# Calculated energy above the bulk, mean nearest-neighbour distance and layer spacing, sheets that contain tin

Below: energy above the bulk, mean nearest-neighbour distance and layer spacing for 11 sheets that contain tin, as calculated with MACE-MPA-0+D3(BJ) in MACE.

```
crystal         form  energy above the bulk (J/m²)  mean nearest-neighbour distance (Å)  layer spacing (Å)
Sn3PbO4     2 layers                           0.6                                2.236               4.95
ZrSnS4      4 layers                           0.5                                2.568               5.73
HfSnSe2S2   2 layers                           0.4                                2.601               5.84
GeSnSe2S2   2 layers                           0.4                                2.516               5.89
HfSn3S8     3 layers                           0.4                                2.562               5.69
ZrSn2Se3S3  2 layers                           0.4                                2.606               5.95
Hf4TiSnS12  2 layers                           0.4                                2.505               5.61
Sn2Se3S     2 layers                           0.4                                2.657               5.99
HfSn2Se6    2 layers                           0.4                                2.695               5.97
Sn4Se3S5    2 layers                           0.4                                2.614               5.80
BaSnF4      2 layers                           0.3                                2.351              10.59
```

The layer spacing ranged from 4.95 Å for Sn3PbO4 up to 10.59 Å for BaSnF4. In most cases, a crystal with a higher energy above the bulk showed a smaller layer spacing.

ZrSnS4 and Hf4TiSnS12 were one exception. Although ZrSnS4 had the higher energy above the bulk (0.5 J/m², against 0.4 J/m² for Hf4TiSnS12), its layer spacing of 5.73 Å was larger than the 5.61 Å of Hf4TiSnS12. The 8 crystals that contain sulfur had a mean layer spacing of 5.81 Å. The others had a mean of 7.17 Å.